## Zirconium-doped crystals and their calculated distance to the site's neighbours, change in volume per atom and substitution energy

The following table covers 11 zirconium-doped crystals. Their distance to the site's neighbours, change in volume per atom and substitution energy are not measured values but results of PBEsol calculations that I carried out with VASP.

| crystal | crystal structure | defect | mean distance to neighbours (Å) | change in volume (%) | substitution energy (eV) |
|---|---|---|---|---|---|
| SrAg2 | Imma | Zr-doped, cell of 24 atoms | 3.41 | −3.2 | 1.99 |
| Hf2NbCN2 | P3m1 | Zr-doped, cell of 24 atoms | 2.26 | 0.3 | 0.08 |
| YNbO4 | C2/c | Zr-doped, cell of 24 atoms | 2.01 | 0.8 | 0.88 |
| LaAgPb5 | P4/mmm | Zr-doped, cell of 28 atoms | 3.37 | −1.5 | 2.38 |
| TaCo3 | Cu3Au type | Zr-doped, cell of 32 atoms | 2.58 | 0.8 | 0.37 |
| LaAu | Cmcm | Zr-doped, cell of 24 atoms | 2.96 | −2.3 | 1.03 |
| LaB6 | Pm-3m | Zr-doped, cell of 56 atoms | 3.08 | −0.3 | 3.37 |
| ScNi2 | cubic Laves | Zr-doped, cell of 24 atoms | 2.86 | 0.2 | 0.19 |
| LuSc3N4 | R-3m | Zr-doped, cell of 32 atoms | 2.24 | 0.2 | −0.51 |
| LiPb2BiO6 | R3 | Zr-doped, cell of 30 atoms | 2.11 | −1.2 | −7.51 |
| HfTaNb2C4 | P4/mmm | Zr-doped, cell of 32 atoms | 2.29 | 0.9 | −0.64 |

- At 3.37 eV, the substitution energy of Zr-doped LaB6 is the highest in the set. The lowest substitution energy belongs to Zr-doped LiPb2BiO6, with −7.51 eV.
- Crystals with a larger distance to the site's neighbours mostly have a higher substitution energy as well.
- The tendency does not hold for Zr-doped HfTaNb2C4 and Zr-doped YNbO4. The distance to the site's neighbours is 2.29 Å for Zr-doped HfTaNb2C4 and 2.01 Å for Zr-doped YNbO4, so it is larger for Zr-doped HfTaNb2C4, whereas the substitution energy of Zr-doped HfTaNb2C4 (−0.64 eV) is lower than that of Zr-doped YNbO4 (0.88 eV).
- The 3 crystals that contain lanthanum have a mean substitution energy of 2.26 eV, and the others one of −0.64 eV.

All defects considered here are neutral. Their energies are given for atoms exchanged with the pure elements.